## The surface energy and work function of films with (111) faces

This table covers 9 films with (111) faces. Their surface energy and work function were obtained from calculations with PBEsol in Quantum ESPRESSO.

| crystal | crystal structure | film | surface energy (J/m²) | work function (eV) |
|---|---|---|---|---|
| Ta(111) | bcc | 5.7 Å | 3.0 | 3.75 |
| CuAu3(111) | Cu3Au type | 4.6 Å | 1.1 | 5.25 |
| In2Pt(111) | antifluorite | 7.3 Å | 0.9 | 4.13 |
| Rh(111) | fcc | 6.6 Å | 2.4 | 5.21 |
| K(111) | bcc | 10.5 Å | 0.2 | 2.26 |
| In(111) | bcc | 8.6 Å | 0.5 | 3.95 |
| Ti2Ni(111) | antifluorite | 16.7 Å | 1.6 | 3.01 |
| Zr3Al(111) | Cu3Au type | 7.5 Å | 1.9 | 4.12 |
| Fe(111) | bcc | 12.1 Å | 3.2 | 4.07 |

- CuAu3(111) shows the largest work function in the table (5.25 eV), while K(111) shows the smallest work function (2.26 eV).
- The table shows no clear relation between the work function and the surface energy.
- A close match in work function between Zr3Al(111) (4.12 eV) and Fe(111) (4.07 eV) does not extend to the surface energy, which is 1.9 J/m² and 3.2 J/m² respectively.